# Crystals that contain gallium: calculated band gaps

Calculations with vdW-DF2 in SIESTA provided the band gaps of 12 crystals that contain gallium, which are listed in the table below. Before these calculations, all structures were relaxed with PBEsol. The mean atomic mass requires no calculation, since it is determined by the formula alone.

```
crystal          structure  band gap (eV)  mean atomic mass (u)
Sc2GaInSi4O14           C2          3.833                  27.8
AlGaO3                C2/m          3.477                  28.9
Ga2TeS2             I4_1md          1.949                  66.2
GaP            zinc blende          1.727                  50.3
Al2GaInP4              R3m          1.359                  45.3
AlGaInN3              P3m1          1.055                  42.3
Al2GaBP4              P3m1          0.963                  32.3
GaInN2              P6_3mc          0.314                  53.1
GaInSbAs               R3m          0.000                  95.3
Ga3InSb2P2            Fmm2          0.000                  78.7
Al2GaBSb4             P3m1          0.000                  77.7
TaGa3               I4/mmm          0.000                  97.5
```

- The mean band gap is 0.000 eV among the 3 crystals that contain antimony and 1.631 eV among the others.
- Crystals with a larger band gap tend to have a lower mean atomic mass.
- Ga2TeS2 and Al2GaBP4 run against this tendency. Ga2TeS2 has the larger band gap of the two (1.949 eV and 0.963 eV), while its mean atomic mass is higher (66.2 u and 32.3 u).